**Data on crystals of space group Imm2 that contain selenium: band gaps**

For 10 crystals of space group Imm2 that contain selenium, the band gaps given here were obtained from PBEsol calculations carried out with Quantum ESPRESSO 7.5. The column of mean atomic masses is taken from the formulas and does not come from the calculations. The band gaps obtained with PBEsol are, as a rule, smaller than those found by measurement. It should be kept in mind that calculations like these leave open whether all of the crystals can be made, as some exist only on paper.

```
crystal       band gap (eV)  mean atomic mass (u)
Sn2Pb3Te3Se2          0.000                 140.0
MgPb2TeSe2            0.610                 120.7
MgHg4Se4S             0.000                 117.5
BeCd4Te3Se2           0.639                  99.9
Sn5TeSe2S2            0.000                  94.3
Sc8Te3Se5             0.000                  71.1
MgZn4Se4S             1.458                  63.4
MgZn2Se2S             1.692                  57.5
CaZn2SeS2             1.795                  52.3
Mg7SeS6               2.810                  31.5
```

There is a general tendency for the mean atomic mass to be lower in crystals whose band gap is larger. The tendency does not hold for every pair. MgPb2TeSe2 has the larger band gap (0.610 eV against 0.000 eV for Sn5TeSe2S2), yet its mean atomic mass of 120.7 u is higher than that of Sn5TeSe2S2, at 94.3 u.

Another case of this kind is found in BeCd4Te3Se2 and Sc8Te3Se5. At 0.639 eV, the band gap of BeCd4Te3Se2 is larger than the 0.000 eV of Sc8Te3Se5, but the mean atomic mass of BeCd4Te3Se2, 99.9 u, is higher than the 71.1 u of Sc8Te3Se5. Among the 5 crystals that contain tellurium, the band gap averages 0.250 eV, whereas the others give a mean of 1.551 eV.